## Table of Fermi velocity and maximum atomic spin moment for crystals of space group I-4m2

Calculations with PBEsol in VASP 6.6.1 give the Fermi velocity and maximum atomic spin moment listed below for 9 crystals of space group I-4m2.

| crystal | mean Fermi velocity (×10⁵ m/s) | max. spin moment of an atom (μB) |
|---|---|---|
| CoCuPt2 | 2.637 | 1.8 |
| MnFePt2 | 3.078 | 3.3 |
| AlCoCuRu | 2.228 | 1.2 |
| Ni2AuPd | 2.251 | 0.6 |
| CoNiCu2 | 2.131 | 1.5 |
| FeCoNi2 | 2.639 | 2.6 |
| FeCo2Ni | 3.072 | 2.6 |
| CoNi2Pd | 2.688 | 1.8 |
| AlCoCuIr | 2.555 | 1.3 |

The maximum atomic spin moment is largest for MnFePt2, at 3.3 μB, and smallest for Ni2AuPd, at 0.6 μB. In most cases, the crystals with a larger maximum atomic spin moment are also those with a higher Fermi velocity.

An exception is found in CoNiCu2 and Ni2AuPd: although the maximum atomic spin moment of CoNiCu2 is larger (1.5 μB against 0.6 μB), its Fermi velocity is lower than that of Ni2AuPd (2.131 ×10⁵ m/s against 2.251 ×10⁵ m/s). For the 3 crystals that contain iron, the maximum atomic spin moment averages 2.8 μB. The other crystals average 1.4 μB.